### Poisson's ratio, formation energy and Debye temperature of crystals that contain lead

Values of Poisson's ratio, formation energy and Debye temperature are given for 10 crystals that contain lead. All were obtained from PET-OMat-S calculations performed with UPET.

| crystal | structure | Poisson's ratio | formation energy (eV/atom) | elastic Debye temperature (K) |
|---|---|---|---|---|
| Pb4TeSeS2 | P3m1 | 0.3974 | -0.41 | 105.26 |
| Zn3GaNi3Pb | Amm2 | 0.3648 | 0.04 | 232.49 |
| ZnPbSeS | R3m | 0.3416 | -0.56 | 171.15 |
| ThCoPb | P-62m | 0.3346 | -0.26 | 209.16 |
| CaLaSn5Pb | Pmm2 | 0.3186 | -0.46 | 178.78 |
| Si3Sn4Pb | Pmm2 | 0.2980 | 0.20 | 210.81 |
| CdPb3Te3Se | Pmmm | 0.2977 | -0.41 | 164.95 |
| CdPb3Se4 | Pm-3m | 0.2889 | -0.51 | 191.94 |
| Ge3Pb | Cmcm | 0.2713 | 0.15 | 215.14 |
| Si6PbC | P1 | 0.2706 | 0.29 | 412.08 |

The Debye temperature and the formation energy tend to increase together across the table. CdPb3Se4 departs from this tendency: its Debye temperature is higher than that of Pb4TeSeS2 (191.94 K against 105.26 K), yet its formation energy is lower (-0.51 eV/atom against -0.41 eV/atom). Zn3GaNi3Pb and Si3Sn4Pb also run counter to the tendency. Although Zn3GaNi3Pb has the higher Debye temperature, at 232.49 K compared with 210.81 K, its formation energy of 0.04 eV/atom is lower than the 0.20 eV/atom of Si3Sn4Pb. ThCoPb and Si3Sn4Pb differ little in Debye temperature, 209.16 K compared with 210.81 K, but considerably in formation energy, -0.26 eV/atom compared with 0.20 eV/atom. The mean formation energy is -0.47 eV/atom for the 4 crystals that contain selenium and -0.01 eV/atom for the rest. The highest and lowest values of the formation energy are those of Si6PbC (0.29 eV/atom) and ZnPbSeS (-0.56 eV/atom).